Results for point defects in crystals that contain silicon: change in volume per atom, density of states near the Fermi level and distance to the site's neighbours

We calculated change in volume per atom, density of states near the Fermi level and distance to the site's neighbours for 14 point defects in crystals that contain silicon. All values come from PBEsol calculations carried out in VASP.

```
crystal     crystal structure                      defect  change in volume (%)  DOS within 0.4 eV of the Fermi level (states/eV per atom)  mean distance to neighbours (Å)
CaNi4Si2Pb              P-6m2  Pt-doped, cell of 32 atoms                  1.23                                                      0.575                            2.571
Zr3Ti2Si3            P6_3/mcm                    12.5% Hf                  1.02                                                      0.574                            2.744
PdPtSi                   C2/m  Zn-doped, cell of 24 atoms                  0.33                                                      0.444                            2.677
Ga4SiPb                   R3m                    6.25% Sn                  1.58                                                      0.432                            2.983
CoSi2                fluorite  Fe-doped, cell of 24 atoms                  0.22                                                      0.408                            2.299
HfTiSi2                P2_1/m                     12.5% W                 -1.41                                                      0.383                            2.633
PdPtSi2                Pmc2_1                      25% Ge                  2.34                                                      0.259                            2.638
Pt3IrSi4                   Pm                    8.33% Ag                  0.54                                                      0.229                            2.676
Si5Sn3                   P3m1                      20% Al                  2.87                                                      0.227                            2.519
PtSi                     Pnma                    12.5% Ga                  0.44                                                      0.220                            2.644
Si2Ge2C                   R3m                      25% Ga                  0.21                                                      0.208                            1.991
Si3Ge2C                 I-4m2   P-doped, cell of 30 atoms                  3.46                                                      0.157                            2.423
Si2GeC2                   R3m                      25% In                 10.27                                                      0.131                            2.127
Si6GeC5                  Pmm2                       10% B                  2.20                                                      0.055                            1.969
```

The highest density of states near the Fermi level in the table belongs to Pt-doped CaNi4Si2Pb (0.575 states/eV per atom), the lowest to Si6GeC5 with 10% B (0.055 states/eV per atom). Crystals with a larger distance to the site's neighbours tend to have a higher density of states near the Fermi level as well, though not in every case. The tendency does not hold for PtSi with 12.5% Ga and Fe-doped CoSi2. Although the distance to the site's neighbours of PtSi with 12.5% Ga is larger (2.644 Å compared with 2.299 Å), its density of states near the Fermi level of 0.220 states/eV per atom is lower than the 0.408 states/eV per atom of Fe-doped CoSi2. With distances to the site's neighbours of 2.677 Å and 2.644 Å, Zn-doped PdPtSi and PtSi with 12.5% Ga are almost alike in this respect, but the density of states near the Fermi level is 0.444 states/eV per atom for Zn-doped PdPtSi and 0.220 states/eV per atom for PtSi with 12.5% Ga.